# Films with (100) faces that contain hydrogen: calculated electron affinity, ionisation energy, surface energy and band gap

This table holds the electron affinity, ionisation energy, surface energy and band gap that I calculated for 9 films with (100) faces that contain hydrogen. The calculations were done with PBEsol in GPAW.

```
crystal        crystal structure    film  electron affinity (eV)  ionisation energy (eV)  surface energy (J/m²)  band gap (eV)
CsHF2(100)                I4/mcm   9.2 Å                   1.094                     7.5                  0.164           6.36
Mg3H2Cl4(100)             I4/mmm   3.6 Å                   3.107                     7.4                  0.293           4.27
SrHBr(100)                P4/nmm   6.3 Å                   1.512                     5.1                  0.552           3.61
BaHCl(100)                P4/nmm  10.9 Å                   1.272                     4.6                  0.492           3.30
KHS(100)                  P2_1/m   8.4 Å                   1.436                     4.4                  0.232           3.00
NaHS(100)                 P2_1/m  11.3 Å                   1.996                     5.0                  0.275           2.98
Ca3H2I4(100)              I4/mmm  17.9 Å                   3.594                     6.1                  0.144           2.55
K2PtH4(100)               I4/mmm  11.4 Å                   2.416                     4.9                  0.248           2.52
AlH3(100)                   Pnnm   8.1 Å                   2.991                     5.4                  0.732           2.45
```

In this table, knowing the ionisation energy of a crystal tells me little about its surface energy. The highest surface energy in the table belongs to AlH3(100) (0.732 J/m²), the lowest to Ca3H2I4(100) (0.144 J/m²).